The data set covers 12 films with (110) faces that contain silicon. For each crystal it gives surface energy, density of states near the Fermi level, mean nearest-neighbour distance and work function, calculated with r2SCAN using the unnamed plane-wave code.

| crystal | crystal structure | film | surface energy (J/m²) | DOS within 0.2 eV of the Fermi level (states/eV per atom) | mean nearest-neighbour distance (Å) | work function (eV) |
|---|---|---|---|---|---|---|
| RuSi(110) | CsCl type | 10.2 Å | 1.70 | 0.343 | 2.473 | 4.985 |
| CoSi2(110) | fluorite | 5.6 Å | 1.92 | 0.465 | 2.274 | 4.971 |
| IrRuSiGe(110) | P4mm | 6.2 Å | 1.34 | 0.564 | 2.461 | 4.927 |
| IrRuSi2(110) | P4/mmm | 14.8 Å | 0.57 | 0.425 | 2.463 | 4.855 |
| NiSi(110) | P2_13 | 9.5 Å | 1.05 | 0.371 | 2.292 | 4.821 |
| MoSiGe(110) | I4mm | 4.6 Å | 1.96 | 0.632 | 2.507 | 4.237 |
| TiTaSi4(110) | F222 | 8.3 Å | 2.57 | 0.498 | 2.509 | 4.208 |
| HfTiSi2Ge2(110) | F222 | 4.3 Å | 1.28 | 0.452 | 2.568 | 4.117 |
| ZrTiSi2Ge2(110) | F222 | 11.0 Å | 1.81 | 0.418 | 2.585 | 3.922 |
| ZrSi2(110) | Fddd | 11.0 Å | 2.02 | 0.390 | 2.550 | 3.748 |
| ThSi2(110) | I4_1/amd | 4.3 Å | 1.09 | 0.521 | 2.622 | 3.628 |
| Zr3Si(110) | P4_2/n | 7.7 Å | 1.83 | 0.922 | 2.765 | 3.380 |

The work function ranges from 3.380 eV for Zr3Si(110) to 4.985 eV for RuSi(110). The mean nearest-neighbour distances mostly run against the work functions. A crystal with a larger work function usually has a smaller mean nearest-neighbour distance. RuSi(110) and NiSi(110) are one exception to this. The work function of RuSi(110) is larger (4.985 eV against 4.821 eV). Its mean nearest-neighbour distance is larger (2.473 Å against 2.292 Å). The mean work function is 3.683 eV for the 3 crystals that contain zirconium. For the remaining crystals it is 4.528 eV.